**Computed elastic constant C12 and band gap: crystals of space group R-3m**

The elastic constant C12 and band gap shown here for 6 crystals of space group R-3m are calculated values. VASP 6.6.1 was used, with rVV10 as the method.

| crystal | C12 (GPa) | band gap (eV) |
|---|---|---|
| CdCl2 | 23.89 | 3.0 |
| MgGa2Se4 | 32.45 | 0.0 |
| CdI2 | 17.23 | 2.0 |
| Ga2Te2Se | 39.42 | 0.0 |
| CoCl2 | 31.25 | 0.5 |
| MgSc2Se4 | 29.23 | 1.4 |

When the crystals are compared by elastic constant C12, those with the higher values are mostly found to have a smaller band gap. An exception is found for CdCl2 and CdI2: the elastic constant C12 of CdCl2 is higher (23.89 GPa against 17.23 GPa), yet its band gap is larger (3.0 eV against 2.0 eV). The highest elastic constant C12 in the table is found for Ga2Te2Se (39.42 GPa), the lowest for CdI2 (17.23 GPa). Among the listed crystals, 3 contain selenium. Their mean elastic constant C12 is 33.70 GPa, against 24.12 GPa for the others.